# A table of defect formation energy and maximum gap near the Fermi level for point defects in crystals that contain selenium

Here we have 19 point defects in crystals that contain selenium, and for each one the defect formation energy and maximum gap near the Fermi level were calculated with r2SCAN+rVV10, using the unnamed plane-wave code.

| crystal | crystal structure | defect | defect formation energy (eV) | max. gap near the Fermi level (eV) |
|---|---|---|---|---|
| Zn3Hg2Se5 | R3m | Zn-on-Hg antisite (site 2 of 2), cell of 30 atoms | -1.345 | 0.404 |
| LiAsSe2 | C2/m | Li interstitial, cell of 33 atoms | -1.217 | 0.218 |
| Cd2SeS | P-4m2 | S-on-Se antisite, cell of 32 atoms | -0.233 | 1.226 |
| ZnCdSeS | Pmm2 | Zn-on-Cd antisite, +0.75% biaxial strain in the (100) plane, cell of 32 atoms | -0.217 | 1.407 |
| WMoTe2Se2 | P3m1 | Te-on-Se antisite (site 1 of 4), cell of 48 atoms | 0.718 | 0.347 |
| ZnAlGaSe4 | I-4 | Ga-on-Al antisite, cell of 35 atoms | 0.750 | 2.446 |
| Ga2In2TeSe3 | R3m | Ga interstitial, cell of 33 atoms | 1.482 | 0.542 |
| Ge7SnSe7S | Pm | Se vacancy (site 4 of 7), cell of 31 atoms | 1.646 | 0.816 |
| GaCuHg2Se4 | I-42m | Se vacancy, cell of 31 atoms | 2.044 | 0.440 |
| MgSn2Pb2Se5 | Imm2 | Se-on-Pb antisite (site 2 of 2), cell of 30 atoms | 2.142 | 0.350 |
| Ga8Se5S3 | P3m1 | Ga interstitial, cell of 49 atoms | 2.145 | 1.324 |
| MgPbTeSe | R3m | Te-on-Pb antisite, cell of 28 atoms | 2.183 | 0.628 |
| Ge2Sn2Se3S | Pm | Se vacancy (site 4 of 6), cell of 31 atoms | 2.383 | 0.734 |
| Sn2SeS | Pmn2_1 | Se vacancy, cell of 31 atoms | 2.401 | 0.625 |
| GaInTeSe | – | In vacancy, sheet, cell of 35 atoms | 2.554 | 0.512 |
| GeSe | Pnma | Ge-on-Se antisite, cell of 32 atoms | 2.695 | 0.313 |
| In4TeSeS2 | P3m1 | Se vacancy, cell of 31 atoms | 2.703 | 0.277 |
| Zn4SeS3 | P3m1 | S vacancy (site 1 of 3), cell of 31 atoms | 4.401 | 1.597 |
| WSe2 | P6_3/mmc | W-on-Se antisite, cell of 24 atoms | 5.363 | 0.573 |

If you run down the column, the Ga-on-Al antisite in ZnAlGaSe4 has the largest maximum gap near the Fermi level at 2.446 eV, and the Li interstitial in LiAsSe2 has the smallest at 0.218 eV. Knowing the defect formation energy of a crystal here doesn't tell you much about its maximum gap near the Fermi level, since the two aren't related in any obvious way. The 4 crystals that contain zinc have a mean maximum gap near the Fermi level of 1.464 eV, while the others average 0.595 eV. With defect formation energies of 2.142 eV and 2.145 eV, the Se-on-Pb antisite in MgSn2Pb2Se5 and the Ga interstitial in Ga8Se5S3 are practically level, while their maximum gaps near the Fermi level, 0.350 eV and 1.324 eV, differ clearly.

Here the defects carry no charge, and their energies assume atoms are exchanged with the pure elements.